**Lattice parameter a and minimum direct gap in crystals with the half-Heusler structure, calculated values**

This entry gives lattice parameter a and minimum direct gap for 10 crystals with the half-Heusler structure. The values come from r2SCAN+rVV10 calculations in VASP.

```
crystal   a (Å)  minimum direct gap (eV)
LiZnN    4.8593                    1.072
ScPdSb   6.3299                    1.269
TiNiGe   5.6108                    1.605
TiCoSb   5.8418                    1.927
TiPtGe   5.9380                    1.990
LiZnP    5.6902                    2.193
TiCoAs   5.5577                    2.223
LiMgAs   6.1485                    2.371
LiMgP    5.9718                    3.136
LaOF     5.7210                    5.403
```

No clear trend connects minimum direct gap with lattice parameter a for these crystals. The largest lattice parameter a is that of ScPdSb, at 6.3299 Å. The smallest lattice parameter a is that of LiZnN, at 4.8593 Å.